## Crystals with the rock-salt structure: calculated Fermi velocity and density of states near the Fermi level

The values below are Fermi velocity and density of states near the Fermi level of 11 crystals with the rock-salt structure, computed with revPBE as implemented in PySCF. Before these calculations, all structures had been relaxed with PBEsol. The mean atomic mass is not a calculated result but follows from the formula.

| crystal | mean Fermi velocity (×10⁵ m/s) | DOS within 0.2 eV of the Fermi level (states/eV per atom) | mean atomic mass (u) |
|---|---|---|---|
| HgS | 5.55 | 0.43 | 116.3 |
| LuS | 9.65 | 0.40 | 103.5 |
| TaC | 9.80 | 0.31 | 96.5 |
| SmS | 2.05 | 0.57 | 91.2 |
| LaS | 8.50 | 0.47 | 85.5 |
| LaO | 8.51 | 0.42 | 77.5 |
| ZnSe | 4.89 | 0.26 | 72.2 |
| YS | 9.26 | 0.43 | 60.5 |
| NbC | 8.24 | 0.36 | 52.5 |
| ScS | 7.54 | 0.51 | 38.5 |
| NiO | 2.71 | 0.35 | 37.3 |

The data give no sign of a clear connection between Fermi velocity and density of states near the Fermi level. The mean density of states near the Fermi level is 0.47 states/eV per atom among the 6 crystals that contain sulfur and 0.34 states/eV per atom among the others. The series ScS 0.51 states/eV per atom, YS 0.43 states/eV per atom, LaS 0.47 states/eV per atom changes only one element, down its group, yet the density of states near the Fermi level goes up at some steps and down at others.